### Crystals of space group Pmmm: density of states near the Fermi level, lattice parameter b and volume per atom

This table holds density of states near the Fermi level, lattice parameter b and volume per atom for 7 crystals of space group Pmmm, all calculated in VASP at the SG4 level.

```
crystal   DOS within 0.2 eV of the Fermi level (states/eV per atom)  b (Å)  volume per atom (Å³)
TaNbW2                                                         0.71  4.529                 16.52
CoCuAgSn                                                       0.64  3.938                 14.50
TiAl3                                                          0.54  3.913                 15.96
Al3Ni                                                          0.42  3.610                 13.86
CuAgPdSn                                                       0.37  4.034                 15.84
Al3Ag                                                          0.33  4.026                 16.32
CuAgAuSn                                                       0.30  4.053                 16.85
```

- The table shows a tendency for volume per atom to follow lattice parameter b. Crystals with a larger lattice parameter b mostly have a larger volume per atom.
- Compare TaNbW2 and CuAgAuSn: lattice parameter b is 4.529 Å and 4.053 Å, volume per atom is 16.52 Å³ and 16.85 Å³. So TaNbW2 has the larger lattice parameter b but the smaller volume per atom.
- Volume per atom is largest for CuAgAuSn, at 16.85 Å³, and smallest for Al3Ni, at 13.86 Å³.